## Table of effective hole mass and volume per atom for crystals of space group Fm-3m

Below are the calculated effective hole mass and volume per atom of 6 crystals of space group Fm-3m. All values come from rSCAN calculations in GPAW.

| crystal | hole mass (mₑ) | volume per atom (Å³) |
|---|---|---|
| Cs2TeBr6 | 1.7 | 37.43 |
| Rb2TeBr6 | 1.5 | 35.39 |
| Na2TeBr6 | 1.4 | 33.34 |
| Li3P | 0.4 | 13.14 |
| Li3As | 0.4 | 14.40 |
| Li3Sb | 0.3 | 17.66 |

Cs2TeBr6 shows the largest volume per atom in the table, 37.43 Å³, while Li3P shows the smallest, 13.14 Å³. As a tendency, the effective hole mass is larger for the crystals with a larger volume per atom.

The tendency fails for Li3Sb and Li3P. Although Li3Sb has the larger volume per atom, 17.66 Å³ against 13.14 Å³, its effective hole mass of 0.3 mₑ is smaller than the 0.4 mₑ of Li3P. The volume per atom increases steadily down the group in the series Li3P 13.14 Å³, Li3As 14.40 Å³, Li3Sb 17.66 Å³. A mean volume per atom of 35.39 Å³ is found for the 3 crystals that contain tellurium, against 15.07 Å³ for the remaining ones.